Here we have 12 point defects in crystals that contain gallium. For each one the table gives the outward shift of the neighbours, defect formation energy and maximum shift of a host atom. These are calculated values, from PET-OMat-S+D3(BJ) runs in UPET 0.3.1.

| crystal | crystal structure | defect | mean outward shift of neighbours (Å) | defect formation energy (eV) | max. shift of a host atom (Å) |
|---|---|---|---|---|---|
| GaAlAs2 | C2 | Ga-on-Al antisite (site 2 of 2), cell of 36 atoms | 0.008 | 0.239 | 0.0 |
| Ga3InSe3S | P3m1 | Se-on-S antisite, cell of 32 atoms | 0.043 | 0.206 | 0.0 |
| GaP | wurtzite | P-on-Ga antisite, −1.5% biaxial strain in the (0001) plane, cell of 36 atoms | -0.062 | 1.710 | 0.1 |
| GaN | zinc blende | Ga vacancy, cell of 31 atoms | 0.187 | 7.713 | 0.2 |
| Ga3InP4 | R3m | Ga vacancy (site 3 of 3), cell of 31 atoms | -0.130 | 4.262 | 0.3 |
| AlGa2InO6 | R3 | In vacancy, cell of 39 atoms | 0.084 | 7.954 | 0.3 |
| Ga4TeSeS2 | P3m1 | Te-on-Ga antisite (site 4 of 4), cell of 32 atoms | 0.241 | 2.976 | 0.4 |
| Ga2TeSe | P-6m2 | Ga vacancy (next to 1 Ga and 3 Se), cell of 31 atoms | -0.062 | 2.472 | 0.5 |
| AlGa3AsP3 | R3m | P vacancy (site 3 of 3), cell of 31 atoms | -0.190 | 3.285 | 0.5 |
| GaIn2P3 | P3m1 | Ga vacancy, cell of 23 atoms | -0.154 | 4.139 | 0.6 |
| GaCuHg2Se4 | I-42m | Se vacancy, cell of 31 atoms | -0.306 | 1.763 | 0.9 |
| GaInSe2 | P3m1 | Ga vacancy (site 2 of 2), cell of 31 atoms | -0.584 | 1.948 | 1.2 |

A rough rule holds in this set. A larger outward shift of the neighbours tends to come with a smaller maximum shift of a host atom. Treat it as a tendency only. Not every pair follows the trend. For the Te-on-Ga antisite in Ga4TeSeS2 the outward shift of the neighbours is 0.241 Å and the maximum shift of a host atom is 0.4 Å. For the Ga-on-Al antisite in GaAlAs2 they are 0.008 Å and 0.0 Å. So the Te-on-Ga antisite in Ga4TeSeS2 has the larger outward shift of the neighbours, but its maximum shift of a host atom is larger. We see the same kind of exception for the In vacancy in AlGa2InO6 and the P-on-Ga antisite in GaP. The outward shift of the neighbours is larger for the In vacancy in AlGa2InO6 (0.084 Å) than for the P-on-Ga antisite in GaP (-0.062 Å). The maximum shift of a host atom does not follow. It is larger for the In vacancy in AlGa2InO6 (0.3 Å) than for the P-on-Ga antisite in GaP (0.1 Å).